Calculated substitution energy and density of states near the Fermi level for point defects in crystals that contain silver

Listed below are the substitution energy and density of states near the Fermi level of 14 point defects in crystals that contain silver, as calculated with PBEsol in Quantum ESPRESSO.

```
crystal	crystal structure	defect	substitution energy (eV)	DOS within 0.4 eV of the Fermi level (states/eV per atom)
MgAg3	I4/mmm	Cd-doped, cell of 32 atoms	0.5	0.28
Cu3Ag3Au2	P4mm	Cd-doped, cell of 32 atoms	0.2	0.27
RbAgF3	I4/mcm	Ba-doped, cell of 30 atoms	-3.7	0.30
Zr3Ag	P4/mmm	Pd-doped, −1% biaxial strain in the (001) plane, cell of 32 atoms	-0.8	1.24
Ag5Pb2O6	P-31m	N-doped, cell of 26 atoms	2.8	0.10
YAgGe	P-62m	Si-doped, cell of 27 atoms	0.2	0.19
Cu3Ag2Se4	P-43m	Ca-doped, cell of 36 atoms	-2.4	0.63
InCu2Ag3	P-6m2	Pd-doped, cell of 24 atoms	-0.2	0.28
SrAg4SbAs	R3m	Ge-doped, cell of 28 atoms	0.5	0.20
Li2AgP	P6_3/mmc	Zn-doped, cell of 24 atoms	0.2	0.10
Na3In2Ag	Fd-3m	Mg-doped, cell of 24 atoms	0.1	0.35
Ag3Sn	Pmmn	Zn-doped, cell of 32 atoms	0.2	0.27
TaAlNiAg	F-43m	Mn-doped, cell of 32 atoms	0.1	0.48
AgW4	I4/mmm	In-doped, cell of 25 atoms	-0.9	0.76
```

The substitution energy and the density of states near the Fermi level tend to move in opposite directions: where the substitution energy is higher, the density of states near the Fermi level is usually lower. An exception: Cd-doped MgAg3 has a substitution energy of 0.5 eV and Si-doped YAgGe one of 0.2 eV, so the substitution energy of Cd-doped MgAg3 is higher. Even so, the density of states near the Fermi level of Cd-doped MgAg3 (0.28 states/eV per atom) is higher than that of Si-doped YAgGe (0.19 states/eV per atom).